For 15 crystals that contain sulfur, the density of states near the Fermi level and mean nearest-neighbour distance were calculated with PBE, using Quantum ESPRESSO. The results are given in the table below.

<table>
<tr><th>crystal</th><th>DOS within 0.2 eV of the Fermi level (states/eV per atom)</th><th>mean nearest-neighbour distance (Å)</th></tr>
<tr><td>MnCoTe2S2 (Pm)</td><td>0.70</td><td>2.380</td></tr>
<tr><td>NbVCS (R3m)</td><td>0.59</td><td>2.227</td></tr>
<tr><td>BaSrCrBiS6 (F-43m)</td><td>0.92</td><td>2.606</td></tr>
<tr><td>InAgSO (P3m1)</td><td>0.42</td><td>2.336</td></tr>
<tr><td>ZrMoS4 (Cmmm)</td><td>0.77</td><td>2.433</td></tr>
<tr><td>GaIn2S3 (Immm)</td><td>0.31</td><td>2.736</td></tr>
<tr><td>Ga2TeS (R-3m)</td><td>0.45</td><td>2.759</td></tr>
<tr><td>NaLiMn2S4 (Pm)</td><td>0.55</td><td>2.307</td></tr>
<tr><td>TlNi2S2 (I4/mmm)</td><td>0.96</td><td>2.472</td></tr>
<tr><td>In2TeS (R-3m)</td><td>0.52</td><td>2.947</td></tr>
<tr><td>VPbSO2 (P4/mmm)</td><td>0.32</td><td>2.216</td></tr>
<tr><td>TiCuS2 (P-3m1)</td><td>0.65</td><td>2.485</td></tr>
<tr><td>Ta2S5 (Cmmm)</td><td>0.54</td><td>2.392</td></tr>
<tr><td>CaCuS2 (P4/mmm)</td><td>0.27</td><td>2.476</td></tr>
<tr><td>LuTiSO6 (P312)</td><td>0.48</td><td>1.845</td></tr>
</table>

The density of states near the Fermi level ranges from 0.27 states/eV per atom for CaCuS2 to 0.96 states/eV per atom for TlNi2S2. There is no clear tendency linking the mean nearest-neighbour distance to the density of states near the Fermi level here. Separating the 3 crystals that contain oxygen from the rest gives a mean density of states near the Fermi level of 0.41 states/eV per atom for the former and 0.60 states/eV per atom for the latter.

Calculations of this sort leave open whether all these crystals can be made. Some of them have so far existed only on paper.